All 9 point defects in crystals that contain titanium in the table were calculated in CP2K with PBEsol, and the change in volume per atom and distance to the site's neighbours given are the resulting values.

| crystal | crystal structure | defect | change in volume (%) | mean distance to neighbours (Å) |
|---|---|---|---|---|
| HfTiPb2O6 | Pmm2 | 8.33% F | 0.314 | 2.12 |
| TiN | I4/mmm | 25% C, −0.75% biaxial strain in the (001) plane | 0.896 | 2.09 |
| Ti4C3 | C2/m | 25% Pb, +3% biaxial strain in the (10-10) plane | 8.592 | 2.33 |
| LiTiO2 | R-3m | 14.3% Bi | 8.311 | 2.30 |
| BaSrTi2O6 | I4mm | Sb-doped, cell of 30 atoms | 1.917 | 2.03 |
| Sr2TiNbO6 | P4/mmm | 16.7% As | 17.811 | 2.30 |
| TiTaAl6 | P4/mmm | Nb-doped, cell of 32 atoms | 0.044 | 2.83 |
| TiNbGe4 | F222 | 16.7% Ta | -0.035 | 2.81 |
| TiO2 | C2 | 12.5% Al | 0.872 | 1.76 |

The change in volume per atom is largest for Sr2TiNbO6 with 16.7% As and smallest for TiNbGe4 with 16.7% Ta, at 17.811 % and -0.035 % respectively. The table shows no clear relationship between the change in volume per atom and the distance to the site's neighbours.